This table collects calculated values of effective hole mass, elastic constant C13 and elastic constant C44 for 19 crystals that contain tin. The calculations used PBE as implemented in VASP 6.6.1.

```
crystal     structure  hole mass (mₑ)  C13 (GPa)  C44 (GPa)
Si4SnC5         I-4m2           0.527        119        190
SiSnC2          I-42d           0.403        110        167
SiSn3O8           R-3           2.421        103         89
SnO2         P4_2/mnm           1.460        128         85
Sr2ZrSnO6      P4/mmm           1.374         76         77
Sr3Zr2SnO9     P4/mmm           1.372         75         75
Cd2GeSnO6          R3           2.064         90         70
ZrSnPb2O6      P4/mmm           1.691         89         70
Zr2NiPtSn2        R3m           0.586         82         68
Si9Sn             I-4           0.209         53         68
TaSn2BiO6         R-3           0.564         42         55
SnO2         I4_1/amd           4.375        105         37
Mg2SnSe3        P-3m1           0.294         38         37
LiTiSnSbO6         R3           1.368         44         36
CdSnF4           R-3m           3.284         70         31
GeSn2Te2Se       P3m1           0.148         21         21
Hg2SnF6         P-31m           0.819         48         19
SnSe2           I-42d           0.524         11          9
Sr2MnSnO6       P-3m1           3.164         17          5
```

Where the elastic constant C44 is higher, the elastic constant C13 is usually higher too. Compare Sr3Zr2SnO9 with SnO2 (I4_1/amd). The elastic constant C44 is 75 GPa for Sr3Zr2SnO9 and 37 GPa for SnO2 (I4_1/amd). The elastic constant C13, however, is 75 GPa for Sr3Zr2SnO9 and 105 GPa for SnO2 (I4_1/amd), so it is lower for Sr3Zr2SnO9. The comparison of TaSn2BiO6 and CdSnF4 likewise runs against the tendency. TaSn2BiO6 has an elastic constant C44 of 55 GPa, which is higher than the 31 GPa of CdSnF4. Its elastic constant C13 of 42 GPa is nevertheless lower than the 70 GPa of CdSnF4.